Calculations with PBEsol in VASP provide the surface energy and band gap of 8 films that contain aluminium, which are set out in the table below.

```
crystal             crystal structure    film  surface energy (J/m²)  band gap (eV)
AlCuTe2(11-20)                   R-3m   7.9 Å                    0.4            1.6
Al2Ga2SbAs3(11-20)                R3m   4.1 Å                    0.6            1.6
AlIn2SbP2(010)                   Imm2  10.6 Å                    0.7            0.3
Al2GaInP4(010)                     Cm   5.9 Å                    0.9            0.5
AlCuAg2(11-20)                   P3m1   4.2 Å                    1.4            0.0
AlCu(010)                      P2_1/m   6.8 Å                    1.5            0.0
TiAlCoCu(110)                    P4mm   5.9 Å                    1.9            0.0
Sc2Al2InN5(100)                  C2/m   4.4 Å                    3.1            0.0
```

As a rough tendency, rather than a strict rule, the band gap is smaller for those crystals whose surface energy is higher. The comparison between Al2GaInP4(010) and AlIn2SbP2(010) does not fit this picture. The surface energy of Al2GaInP4(010) is 0.9 J/m², higher than the 0.7 J/m² of AlIn2SbP2(010), but the band gap of Al2GaInP4(010) is larger, at 0.5 eV compared with 0.3 eV. Of all the crystals listed, Sc2Al2InN5(100) shows the highest surface energy (3.1 J/m²), while the lowest surface energy belongs to AlCuTe2(11-20) (0.4 J/m²).